### Table of lattice parameter a and Debye temperature for crystals of space group R3 that contain selenium

Calculated here with PBEsol in VASP 6.6.1: lattice parameter a and Debye temperature of 8 crystals of space group R3 that contain selenium, one row per crystal.

```
crystal       a (Å)  elastic Debye temperature (K)
Sc2AlGaSe6   6.5942                         291.48
ScAl2InSe6   6.6123                         288.51
AlGa3Se6     6.4634                         252.65
Sc2GaInSe6   6.7238                         240.27
ScAlGa2Se6   6.5388                         237.22
PdPt3Te3Se5  8.8699                         221.60
PdPt3Te5Se3  9.1761                         216.16
ZrCdAu6Se6   7.7126                         109.91
```

There is a general tendency for a larger lattice parameter a to come with a lower Debye temperature. Not every pair follows the tendency. The lattice parameter a of Sc2AlGaSe6 is larger than that of AlGa3Se6 (6.5942 Å versus 6.4634 Å), while its Debye temperature of 291.48 K is higher than the 252.65 K of AlGa3Se6. Mean Debye temperature: 267.47 K for the 4 crystals that contain aluminium, 196.99 K for all others. Range of Debye temperature: from 109.91 K for ZrCdAu6Se6 up to 291.48 K for Sc2AlGaSe6.